Overview of maximum zone-centre phonon frequency without LO shift and band gap for crystals of space group I-4m2

Below are 9 crystals of space group I-4m2 with their maximum zone-centre phonon frequency without LO shift and band gap, as calculated in CP2K 2026.2 with rev-vdW-DF2.

```json
[
  {"crystal": "ZrHfSe4", "max. phonon at Γ, no LO shift (cm⁻¹)": 204.0, "band gap (eV)": 0.0},
  {"crystal": "Si3Ge5Pb2", "max. phonon at Γ, no LO shift (cm⁻¹)": 355.7, "band gap (eV)": 0.0},
  {"crystal": "AlIn2Sb3", "max. phonon at Γ, no LO shift (cm⁻¹)": 295.2, "band gap (eV)": 0.0},
  {"crystal": "CdHg4S5", "max. phonon at Γ, no LO shift (cm⁻¹)": 263.6, "band gap (eV)": 0.0},
  {"crystal": "ZrHfS4", "max. phonon at Γ, no LO shift (cm⁻¹)": 326.8, "band gap (eV)": 0.2},
  {"crystal": "In2BP3", "max. phonon at Γ, no LO shift (cm⁻¹)": 594.2, "band gap (eV)": 0.3},
  {"crystal": "SiGe2", "max. phonon at Γ, no LO shift (cm⁻¹)": 389.5, "band gap (eV)": 0.5},
  {"crystal": "Al3AsP2", "max. phonon at Γ, no LO shift (cm⁻¹)": 432.3, "band gap (eV)": 1.5},
  {"crystal": "ZrHfO4", "max. phonon at Γ, no LO shift (cm⁻¹)": 622.0, "band gap (eV)": 4.0}
]
```

There is a rough trend that the maximum zone-centre phonon frequency without LO shift is higher where the band gap is larger. ZrHfS4 and Si3Ge5Pb2 do not follow this. The band gap of ZrHfS4 is larger (0.2 eV versus 0.0 eV), but its maximum zone-centre phonon frequency without LO shift of 326.8 cm⁻¹ is lower than the 355.7 cm⁻¹ of Si3Ge5Pb2.